The following table collects calculated band gap and volume per atom for 18 crystals that contain lead. We obtain them with LAK in VASP 6.6.1. The mean atomic mass in the table follows from the formula rather than from the calculations.

```
crystal    structure  mean atomic mass (u)  band gap (eV)  volume per atom (Å³)
HfAl2PbO6     P4/mmm                    54            2.7                 10.26
SrRu2PbO6     P4/mmm                    59            0.0                 12.83
Si2PbC3         P3m1                    50            1.0                 13.14
PbO2            Pa-3                    80            0.0                 13.40
BaSn2PbO6      Fm-3m                    68            2.0                 14.12
ZrHfPb2O6       Pmm2                    78            2.8                 14.76
Pb2O3         P2_1/c                    92            1.3                 16.15
MgPbO2        P4/nmm                    66            2.2                 18.95
PbClF         P4/nmm                    87            4.0                 20.79
Si2Ge3Pb        P3m1                    80            0.0                 25.75
PbS        rock salt                   120            1.2                 28.08
HgPbSe2         R-3m                   141            0.2                 28.44
Pb2SeS        P4/mmm                   131            1.1                 29.73
TiPbSe3         P4mm                    98            0.3                 30.31
Pb2TeS        P4/mmm                   144            0.7                 33.04
SiSn2Pb         Pmm2                   118            0.0                 34.79
PbTe       rock salt                   167            1.4                 37.53
PbBr2       P4_2/mnm                   122            3.2                 40.21
```

A similar mean atomic mass, 120 u for PbS and 122 u for PbBr2, does not bring a similar band gap. The values are 1.2 eV and 3.2 eV. We find no clear pattern between the mean atomic mass and the band gap in these crystals.